The elastic constant C12 and shear modulus listed here for 14 crystals that contain oxygen are calculated values (SevenNet-l3i5, SevenNet 0.13.0).

| crystal | C12 (GPa) | shear modulus (GPa) |
|---|---|---|
| Ba2HfReO6 (P4/mmm) | 118.43 | 77.01 |
| NaLaTa2O6 (P4/mmm) | 99.07 | 58.41 |
| Al2PbB2O7 (R32) | 60.71 | 29.33 |
| CaRuSeO2 (P4/mmm) | 139.61 | 32.73 |
| Sr6SiGeO2 (P4/mmm) | 21.09 | 23.30 |
| Y2ScAlO6 (P-6m2) | 121.73 | 69.90 |
| TiSiO4 (I4_1md) | 40.57 | 120.35 |
| La2MgGeO6 (P4/mmm) | 93.92 | 90.97 |
| Ca2TiVO6 (P4/mmm) | 150.88 | 70.88 |
| BaSrTiSnO6 (P4/mmm) | 86.22 | 94.89 |
| HfVO4 (I4_1md) | 34.32 | 80.22 |
| BaSnO3 (cubic perovskite) | 78.63 | 90.18 |
| Cd4SiGeO8 (P3m1) | 79.90 | 21.87 |
| Ba2CeNbO6 (P4/mmm) | 71.94 | 58.79 |

The shear modulus is highest for TiSiO4 (120.35 GPa) and lowest for Cd4SiGeO8 (21.87 GPa). A plot of shear modulus against elastic constant C12 for these crystals would show scatter rather than a trend. Although BaSnO3 and Cd4SiGeO8 almost match in elastic constant C12, at 78.63 GPa and 79.90 GPa, their shear moduli differ clearly, at 90.18 GPa and 21.87 GPa. If the table is split, the 3 crystals that contain titanium come to a mean shear modulus of 95.37 GPa, the rest to 57.52 GPa.